The table below lists the volume per atom and maximum zone-centre phonon frequency without LO shift of 15 crystals of three elements, all calculated with PBEsol in the unnamed code.

| crystal | structure | volume per atom (Å³) | max. phonon at Γ, no LO shift (cm⁻¹) |
|---|---|---|---|
| Hg5Te2Se3 | R3m | 31.064 | 169 |
| BeGeAs2 | I-42d | 19.571 | 550 |
| ZrHfCu | I4mm | 18.393 | 192 |
| Al5InP6 | C222 | 21.181 | 442 |
| AlGa2C2 | I4/mmm | 11.950 | 687 |
| Ca2In2O5 | Pmm2 | 15.387 | 712 |
| Cd4Te3Se | P-4m2 | 32.571 | 169 |
| Sn2SeS3 | R-3m | 23.970 | 307 |
| NbAlCu2 | P4/mmm | 13.622 | 296 |
| BaCaH4 | Pmn2_1 | 14.470 | 1042 |
| TiGeO4 | I-4m2 | 11.037 | 743 |
| CuAgBr2 | R-3m | 20.426 | 145 |
| InCuSe2 | P3m1 | 24.015 | 225 |
| ScInO3 | R32 | 12.162 | 611 |
| ZrSiC2 | P6_3mc | 13.178 | 821 |

For volume per atom, the extremes are Cd4Te3Se at 32.571 Å³ and TiGeO4 at 11.037 Å³, the former being the largest and the latter the smallest in the set. By and large, the maximum zone-centre phonon frequency without LO shift falls as the volume per atom rises. Crystals whose volume per atom is larger tend to have a maximum zone-centre phonon frequency without LO shift that is lower. Compare BaCaH4 and AlGa2C2. Although BaCaH4 has the larger volume per atom (14.470 Å³, with 11.950 Å³ for AlGa2C2), its maximum zone-centre phonon frequency without LO shift is higher, at 1042 cm⁻¹ against 687 cm⁻¹. BeGeAs2 and NbAlCu2 are a further exception: BeGeAs2 has the larger volume per atom (19.571 Å³ against 13.622 Å³), yet its maximum zone-centre phonon frequency without LO shift is higher, at 550 cm⁻¹ against 296 cm⁻¹. The 4 crystals that contain selenium have a mean volume per atom of 27.905 Å³, against 15.580 Å³ for the others.